Table of elastic constant C13, shear modulus and elastic constant C33: crystals that contain silver

The table below lists the elastic constant C13, shear modulus and elastic constant C33 of 16 crystals that contain silver, which I calculated with SevenNet-l3i5 in SevenNet 0.13.0.

```
crystal      structure  C13 (GPa)  shear modulus (GPa)  C33 (GPa)
AgRe4           I4/mmm     250.28                   62        364
Co3Ni2Ag         P-3m1      84.64                   66        303
CuAg2Mo2          I4mm     145.51                   38        217
InNiAg2Au          R3m     103.46                   17        190
TiAg3         P6_3/mmc      77.82                   25        173
LiTaNbAgO6          R3      54.84                   35        167
NaNb2AgO6           R3      67.76                   24        159
ZrAgSiAs        P4/nmm      77.62                   36        148
Zr3Al3Ag2Pd      P-62m      99.77                   28        141
Fe2Ag3Pd3         P4mm     107.15                   33        132
Al3CuAg           P3m1      66.42                   16        101
Sr2Cd5Ag5        P-6m2      40.68                   14         85
AlCo2Ag2Sb        P3m1      72.81                   19         85
Li4CuAgSb2         R3m      30.76                   13         81
InAg2BS4           I-4      56.04                   16         75
Ca3Ag2          P4/mbm      28.28                   12         37
```

I get the highest shear modulus for Co3Ni2Ag, at 66 GPa, and the lowest shear modulus for Ca3Ag2, at 12 GPa. On the whole, the elastic constant C33 is higher where the shear modulus is higher. I note Fe2Ag3Pd3 against InNiAg2Au as an exception: the shear modulus is 33 GPa vs. 17 GPa, so the shear modulus of Fe2Ag3Pd3 is higher, while its elastic constant C33, 132 GPa, is lower than the 190 GPa I get for InNiAg2Au.